We calculated the Fermi velocities of 6 crystals of two elements with RPBE, using VASP. The results are collected in the table. Unlike the other columns, the mean atomic mass is taken from the formula, not from the calculations.

```
crystal           mean Fermi velocity (×10⁵ m/s)  mean atomic mass (u)
LiAl (Fd-3m)                               5.509                  17.0
VC (rock salt)                             4.521                  31.5
CrN (NiAs type)                            3.414                  33.0
TiAl2 (I4/mmm)                             5.134                  33.9
FeSi (CsCl type)                           2.289                  42.0
ReO3 (ReO3 type)                           8.153                  58.6
```

No crystal in the table exceeds the Fermi velocity of ReO3, which is 8.153 ×10⁵ m/s, and none falls below that of FeSi, which is 2.289 ×10⁵ m/s. We see no clear connection between the Fermi velocity and the mean atomic mass of these crystals.